Results for crystals of space group I4mm, density, minimum direct gap and effective electron mass

The table below lists the density, minimum direct gap and effective electron mass of 8 crystals of space group I4mm, all calculated with PBEsol in GPAW.

```
crystal    density (g/cm³)  minimum direct gap (eV)  electron mass (mₑ)
KNaMgF4                2.8                    6.273                0.57
ZrWO5                  4.4                    1.344                0.42
BaZr2PbO6              7.1                    3.315                0.58
BaSn2PbO6              8.1                    0.989                0.22
ZrSnPb2O6              8.6                    2.573                0.32
TiSnPb2O6              8.7                    2.591                0.32
ZrHfPb2O6              9.1                    2.534                0.32
HfSnPb2O6              9.6                    2.623                0.32
```

On the whole, a larger effective electron mass goes along with a larger minimum direct gap in this set. The trend breaks for ZrWO5 relative to TiSnPb2O6, where a larger effective electron mass (0.42 mₑ rather than 0.32 mₑ) comes with a minimum direct gap that is smaller, namely 1.344 eV rather than 2.591 eV. KNaMgF4 and BaZr2PbO6 are close in effective electron mass (0.57 mₑ compared with 0.58 mₑ) while their minimum direct gap values, 6.273 eV and 3.315 eV, are well apart.